### Crystals that contain carbon and their calculated mean nearest-neighbour distance and formation energy

Calculations with VASP 6.6.1 at the r2SCAN level supply the mean nearest-neighbour distance and formation energy of the 8 crystals that contain carbon assembled in the table. The mean atomic mass requires no calculation, since it is fixed by the formula of each crystal.

```
crystal	structure	mean nearest-neighbour distance (Å)	formation energy (eV/atom)	mean atomic mass (u)
TaNbCr2C2	P3m1	2.0484	-0.20	67
Zr4SeC2S	P-6m2	2.4369	-1.51	62
Hf2Ti6C5	R-3m	2.1388	-0.89	54
BePbTeC	I2_12_12_1	2.1309	0.54	89
Hf3Nb5C8	Amm2	2.2515	-0.89	69
Ti4TaW3C4	Cm	2.1007	-0.50	81
Ta8CN7	Pm	2.0505	-0.88	97
Ga5In3C6	Pm	2.0424	0.67	55
```

Of the crystals in the table, Zr4SeC2S has the largest mean nearest-neighbour distance, at 2.4369 Å, while Ga5In3C6 has the smallest, at 2.0424 Å. In most of these crystals a higher formation energy is matched by a smaller mean nearest-neighbour distance, although this holds as a tendency rather than a rule. One pair that goes against it is BePbTeC and Ta8CN7. Although BePbTeC has the higher formation energy, 0.54 eV/atom compared with −0.88 eV/atom, its mean nearest-neighbour distance of 2.1309 Å is larger than the 2.0505 Å of Ta8CN7.